### Change in volume per atom, substitution energy and distance to the site's neighbours for a set of point defects in crystals that contain sulfur

The change in volume per atom, substitution energy and distance to the site's neighbours of 14 point defects in crystals that contain sulfur were computed with UPET, using PET-OMat-S+D3(BJ), and are shown in the following table.

```
crystal,crystal structure,defect,change in volume (%),substitution energy (eV),mean distance to neighbours (Å)
Ga4TeSeS2,P3m1,"Sn-doped, cell of 32 atoms",1.78,1.01,2.572
AlInS3,R3c,"Br-doped, cell of 30 atoms",1.77,0.33,2.812
HfSn4Se3S7,Cm,"Te-doped, cell of 30 atoms",1.40,0.56,2.890
TiSnSeS3,P3m1,"Br-doped, cell of 24 atoms",1.36,-0.73,2.699
PtSnSe2S2,P3m1,"Bi-doped, cell of 36 atoms",1.32,0.76,2.713
K3NaS2O8,P-3m1,"Rb-doped, cell of 42 atoms",1.24,0.20,2.685
ZnS,P6_3mc,"Sc-doped, cell of 36 atoms",1.19,-1.26,2.443
W4Se3S5,P3m1,"Cl-doped, cell of 36 atoms",0.28,0.81,2.522
WSeS,P-6m2,"Br-doped, cell of 24 atoms",-0.09,0.70,2.583
WMo3Se3S5,Cm,"Re-doped, cell of 24 atoms",-0.22,1.20,2.452
WMo3TeS7,P3m1,"V-doped, cell of 36 atoms",-0.30,-0.07,2.501
WMoSe3S,Cm,"P-doped, cell of 24 atoms",-0.31,1.45,2.450
Cd4Te3S,Pmm2,"Ga-doped, cell of 32 atoms",-0.64,0.34,2.660
Mg3CdS4,R3m,"Cu-doped, −1.5% biaxial strain in the (111) plane, cell of 32 atoms",-1.11,1.52,2.318
```

The distance to the site's neighbours ranges from 2.318 Å for Cu-doped Mg3CdS4 to 2.890 Å for Te-doped HfSn4Se3S7. As a rule, the change in volume per atom is larger where the distance to the site's neighbours is larger, though the rule is not strict. The tendency does not hold for Ga-doped Cd4Te3S and Sc-doped ZnS. With 2.660 Å against 2.443 Å, Ga-doped Cd4Te3S has the larger distance to the site's neighbours, but with -0.64 % against 1.19 %, its change in volume per atom is smaller. Another such case is Bi-doped PtSnSe2S2 compared with Sn-doped Ga4TeSeS2. The distance to the site's neighbours of Bi-doped PtSnSe2S2, 2.713 Å, is larger than the 2.572 Å found for Sn-doped Ga4TeSeS2, yet the change in volume per atom of Bi-doped PtSnSe2S2 (1.32 %) is smaller than that of Sn-doped Ga4TeSeS2 (1.78 %). The 3 crystals that contain tin have a mean distance to the site's neighbours of 2.767 Å. For the others, the mean is 2.545 Å. With a distance to the site's neighbours of 2.443 Å for Sc-doped ZnS and 2.452 Å for Re-doped WMo3Se3S5, the two are almost equal in distance to the site's neighbours. Their change in volume per atom, however, differs clearly: 1.19 % against -0.22 %.

We treat the defects as neutral, and the energies given are for exchange of atoms with the pure elements.